This page collects calculated volume per atom, band gap and density for 9 crystals of three elements. The calculations used PBE as implemented in ABINIT 10.8.3. The column for mean atomic mass is taken from the formula of each crystal rather than calculated.

| crystal | volume per atom (Å³) | mean atomic mass (u) | band gap (eV) | density (g/cm³) |
|---|---|---|---|---|
| Ta2W3N5 (P-6m2) | 10.58 | 98.35 | 0.0 | 15.4 |
| Ta4AlC3 (P6_3/mmc) | 12.92 | 98.35 | 0.0 | 12.6 |
| Al3Co2Rh (P4/mmm) | 12.27 | 50.29 | 0.0 | 6.8 |
| PbSnS2 (R-3m) | 26.06 | 97.51 | 0.0 | 6.2 |
| Ca3BiN (Pm-3m) | 23.66 | 68.64 | 0.4 | 4.8 |
| Zn2CdS3 (I-4m2) | 22.03 | 56.56 | 1.5 | 4.3 |
| Sc2CdSe4 (P-42m) | 30.54 | 74.03 | 1.6 | 4.0 |
| Al2SbP (P3m1) | 25.19 | 51.67 | 0.2 | 3.4 |
| Ti2GeO6 (C2) | 18.20 | 29.37 | 3.8 | 2.7 |

Crystals with a higher density mostly have a smaller band gap. Zn2CdS3 goes against this tendency. Its density is higher than that of Al2SbP (4.3 g/cm³ against 3.4 g/cm³), yet its band gap is larger (1.5 eV against 0.2 eV). Of all entries, Ta2W3N5 reaches the highest density with 15.4 g/cm³, while Ti2GeO6 stays at 2.7 g/cm³, the lowest value listed. Band gaps calculated with PBE are usually smaller than measured ones. Calculated volumes with PBE are usually a little larger than measured ones, leading to slightly low densities.